Calculated net spin moment per atom and density of states near the Fermi level for films with (001) faces

We calculated net spin moment per atom and density of states near the Fermi level for 10 films with (001) faces with PBEsol, using VASP, and put the results in the table below. All structures had already been relaxed with PBE before these calculations.

\begin{tabular}{lrrrr}
\hline
crystal & crystal structure & film & net moment per atom (μB) & DOS within 0.2 eV of the Fermi level (states/eV per atom) \\
\hline
CoTe2(001) & Pnnm & 9.8 Å & 0.001 & 0.64 \\
VO2(001) & rutile & 7.1 Å & 0.203 & 0.46 \\
Cr3AsP2(001) & – & 9 Å, As at the surface & 0.428 & 0.78 \\
MnGaGe(001) & P4/nmm & 17.6 Å & 0.751 & 0.54 \\
Fe2CuAuBi2(001) & – & 8 Å, Bi at the surface & 0.889 & 1.12 \\
MnSi(001) & P2\_13 & 4.5 Å & 1.110 & 0.66 \\
Fe2CuAuP2(001) & – & 8 Å, P at the surface & 1.125 & 1.23 \\
Co2Ir(001) & C2/c & 10.4 Å & 1.263 & 1.37 \\
Mn2As(001) & P4/nmm & 6.3 Å & 1.840 & 1.23 \\
Fe(001) & bcc & 4.2 Å & 2.779 & 1.24 \\
\hline
\end{tabular}

In most cases, a crystal with a higher density of states near the Fermi level also has a larger net spin moment per atom. CoTe2(001) and VO2(001) don't follow the trend. The density of states near the Fermi level of CoTe2(001) is 0.64 states/eV per atom, that of VO2(001) 0.46 states/eV per atom, yet CoTe2(001) has the smaller net spin moment per atom: 0.001 μB against 0.203 μB. Averaged over the 3 crystals that contain iron, net spin moment per atom comes to 1.598 μB. For all the others it's 0.799 μB.